**Density of states near the Fermi level, defect formation energy, maximum shift of a host atom and outward shift of the neighbours of sulfur vacancies**

The table lists the density of states near the Fermi level, defect formation energy, maximum shift of a host atom and outward shift of the neighbours of 9 sulfur vacancies. All values were calculated with PBE+D3(BJ) in the unnamed plane-wave code.

```
crystal    crystal structure                                                                defect  DOS within 0.4 eV of the Fermi level (states/eV per atom)  defect formation energy (eV)  max. shift of a host atom (Å)  mean outward shift of neighbours (Å)
TiTaMo2S8               Pmm2                   S vacancy (next to 2 Mo and 1 Ti), cell of 23 atoms                                                      0.453                           2.6                           0.42                                 0.148
NbSeS                 P6_3mc                                           S vacancy, cell of 23 atoms                                                      0.591                           3.0                           0.36                                 0.182
HfSnSe2S2               P2/m  S vacancy, +0.5% biaxial strain in the (100) plane, cell of 23 atoms                                                      0.173                           1.7                           0.42                                 0.361
GeSeS                   P2/m                                           S vacancy, cell of 23 atoms                                                      0.231                           0.8                           0.27                                 0.264
TaMo3S8                 Pmm2                             S vacancy (site 1 of 4), cell of 23 atoms                                                      0.322                           3.5                           0.04                                −0.019
TaWMo2S8                Imm2                             S vacancy (site 2 of 4), cell of 23 atoms                                                      0.312                           3.5                           0.04                                −0.018
NbSnS4                  P2/m                   S vacancy (next to 2 Nb and 1 Sn), cell of 23 atoms                                                      0.341                           1.5                           0.49                                 0.383
NbMoS4                 P-6m2                            S vacancy (next to 3 Mo), cell of 23 atoms                                                      0.469                           3.6                           0.06                                −0.017
Pt3Se4S2                P3m1                             S vacancy (site 2 of 2), cell of 35 atoms                                                      0.265                           2.1                           0.12                                 0.032
```

Crystals with a higher defect formation energy mostly have a smaller outward shift of the neighbours. An exception is the S vacancy in NbSeS. Its defect formation energy of 3.0 eV is higher than the 2.1 eV of the S vacancy in Pt3Se4S2. Its outward shift of the neighbours of 0.182 Å is larger than the 0.032 Å of the S vacancy in Pt3Se4S2. Group the crystals by whether they contain molybdenum. There are 4 that do, with a mean defect formation energy of 3.3 eV. The others have a mean defect formation energy of 1.8 eV. The defect formation energy ranges from 0.8 eV for the S vacancy in GeSeS to 3.6 eV for the S vacancy in NbMoS4. We consider neutral defects only. The defect energies refer to exchange of atoms with the pure elements.